**Distance to the site's neighbours and maximum atomic spin moment for a set of vanadium-doped crystals that contain nitrogen**

This table holds 7 vanadium-doped crystals that contain nitrogen. For each one it gives the distance to the site's neighbours and maximum atomic spin moment, as calculated with r2SCAN in the unnamed code.

```
crystal     crystal structure                     defect  mean distance to neighbours (Å)  max. spin moment of an atom (μB)
ZrHf3Ti2N6               C2/m  V-doped, cell of 24 atoms                            2.218                              1.71
SiGe2Sn3N8                 Pm  V-doped, cell of 42 atoms                            1.882                              0.75
MgSiN2                 Pna2_1  V-doped, cell of 32 atoms                            1.868                              0.81
GaN               zinc blende  V-doped, cell of 32 atoms                            1.974                              1.58
Si2N2O                 Cmc2_1  V-doped, cell of 40 atoms                            1.834                              0.79
ZnGeN2                 Pna2_1  V-doped, cell of 32 atoms                            1.882                              0.82
Mg3WN4                 Pmn2_1  V-doped, cell of 32 atoms                            1.810                              0.24
```

The maximum atomic spin moment and the distance to the site's neighbours tend to rise together. A larger maximum atomic spin moment usually comes with a larger distance to the site's neighbours. V-doped SiGe2Sn3N8 and V-doped MgSiN2 are a counterexample. With 0.81 μB against 0.75 μB, V-doped MgSiN2 has the larger maximum atomic spin moment. But its distance to the site's neighbours is smaller: 1.868 Å, against 1.882 Å for V-doped SiGe2Sn3N8. The distance to the site's neighbours is largest for V-doped ZrHf3Ti2N6 (2.218 Å) and smallest for V-doped Mg3WN4 (1.810 Å).